### Volume per atom and band gap of crystals that contain scandium

For 18 crystals that contain scandium, the volume per atom and band gap were obtained from PBEsol calculations carried out with ABINIT, and the results are collected in the following table. The mean atomic mass given in the table is derived from the composition rather than from the calculations.

```
crystal,mean atomic mass (u),volume per atom (Å³),band gap (eV)
Sc3GaO6 (R3),30.1,11.03,4.35
MgSc4CdO8 (F-43m),31.8,12.34,3.61
CsRbScTlCl6 (F-43m),68.0,32.46,3.26
ScInO3 (R32),41.6,12.16,2.86
ScN (zinc blende),29.5,14.18,2.37
ScAlCu2O4 (P-3m1),32.9,11.21,1.89
Sc2GaInN4 (C2/m),41.3,11.09,1.69
ScAl2GaN4 (R3m),28.1,9.29,1.32
YScAlGaN4 (Cm),35.8,11.27,1.21
ScAlN2 (Pmn2_1),25.0,11.54,1.19
YScInN3 (I4mm),48.5,12.78,0.58
ScN (WC type),29.5,11.43,0.00
Sc3InB (Pm-3m),52.1,19.94,0.00
ScAl3 (Cu3Au type),31.5,16.86,0.00
ScHfSi (P6_3/mmc),83.8,17.99,0.00
ScIn3 (Cu3Au type),97.4,22.12,0.00
Sc2GeTe4 (Fmmm),96.1,27.65,0.00
Sc2GeTe4 (Cmme),96.1,28.00,0.00
```

A higher mean atomic mass is usually accompanied by a larger volume per atom in this table. An exception is Sc2GaInN4 compared with ScN (zinc blende). Its mean atomic mass is higher: 41.3 u versus 29.5 u. Its volume per atom is smaller: 11.09 Å³ versus 14.18 Å³.

The volume per atom ranges from 9.29 Å³ for ScAl2GaN4 to 32.46 Å³ for CsRbScTlCl6. The 7 crystals that contain nitrogen have a mean volume per atom of 11.65 Å³, compared with 19.25 Å³ for the others.